Table of calculated mean nearest-neighbour distance and formation energy: crystals that contain lithium

For 11 crystals that contain lithium, the mean nearest-neighbour distance and formation energy were calculated with SevenNet-l3i5 using SevenNet, and the results are given in the table. The mean atomic mass listed in the table is obtained from the formula alone, not from the calculations.

```
crystal        structure  mean nearest-neighbour distance (Å)  mean atomic mass (u)  formation energy (eV/atom)
LiBi           NiAs type                                 2.75                   108                      -0.180
LiTlAg2           I4/mmm                                 2.99                   107                      -0.119
Li2Au3F6            C2/m                                 2.01                    65                      -1.418
LiGa2Pd          Heusler                                 2.68                    63                      -0.531
LiLaTi4Pb2O12     I4/mmm                                 2.12                    47                      -2.638
LiTaO3               R-3                                 1.98                    47                      -2.679
LiCoAs            P4/nmm                                 2.46                    47                      -0.528
SrLiZrNbO6         F-43m                                 2.19                    37                      -2.768
Li2SnTeO6             R3                                 1.97                    36                      -1.546
Li2SbAsO6             R3                                 1.93                    31                      -1.621
LiO            rock salt                                 2.03                    11                      -1.011
```

A broad positive relation between mean nearest-neighbour distance and formation energy is seen: the crystals with a larger mean nearest-neighbour distance mostly show a higher formation energy. One deviation is seen for SrLiZrNbO6 compared with Li2SnTeO6: the mean nearest-neighbour distance is larger for SrLiZrNbO6 (2.19 Å) than for Li2SnTeO6 (1.97 Å), whereas the formation energy of SrLiZrNbO6 (-2.768 eV/atom) is lower than that of Li2SnTeO6 (-1.546 eV/atom). Despite almost equal mean nearest-neighbour distances, 1.98 Å for LiTaO3 and 1.97 Å for Li2SnTeO6, the two differ markedly in formation energy: -2.679 eV/atom against -1.546 eV/atom. For the remaining crystals the mean formation energy is -0.555 eV/atom, whereas for the 6 crystals that contain oxygen it is -2.044 eV/atom. The formation energy is highest for LiTlAg2 (-0.119 eV/atom) and lowest for SrLiZrNbO6 (-2.768 eV/atom).